**Data set of crystals that contain cobalt: Debye temperature, elastic constant C13 and Young's modulus**

Each row of the table is one of 14 crystals that contain cobalt, and the columns give its Debye temperature, elastic constant C13 and Young's modulus. The numbers were calculated in SevenNet with SevenNet-0.

| crystal | structure | elastic Debye temperature (K) | C13 (GPa) | Young's modulus (GPa) |
|---|---|---|---|---|
| CoRuSn8 | I-4c2 | 153 | 50 | 37 |
| FeCo4Ni | P3m1 | 394 | 71 | 160 |
| Co3Cu | P-6m2 | 353 | 79 | 136 |
| FeCo2Ni | P3m1 | 461 | 101 | 222 |
| AlCoAu | P3m1 | 270 | 107 | 114 |
| Al4CoNi2Ru | R-3m | 387 | 126 | 127 |
| Fe2CoRhN | P4/mmm | 342 | 131 | 121 |
| Fe3Co2Ni7 | P-4m2 | 362 | 141 | 137 |
| CoNiRh | P3m1 | 389 | 151 | 195 |
| NbCo3Rh3W | P-4m2 | 291 | 186 | 139 |
| Al2CoPtRu2 | P4mm | 287 | 186 | 120 |
| CoCuPtRu | P4mm | 284 | 190 | 146 |
| NbAlCo2 | P4/mmm | 352 | 196 | 128 |
| Co3Ni3Ru2 | P4mm | 370 | 201 | 170 |

Across the table, a higher Young's modulus tends to go with a higher Debye temperature. CoCuPtRu and Al4CoNi2Ru go against this tendency. CoCuPtRu has the higher Young's modulus of the two (146 GPa against 127 GPa), yet its Debye temperature (284 K) is lower than that of Al4CoNi2Ru (387 K). The Debye temperature ranges from 153 K for CoRuSn8 to 461 K for FeCo2Ni. The mean Debye temperature is 394 K among the 6 crystals that contain nickel and 292 K among the others.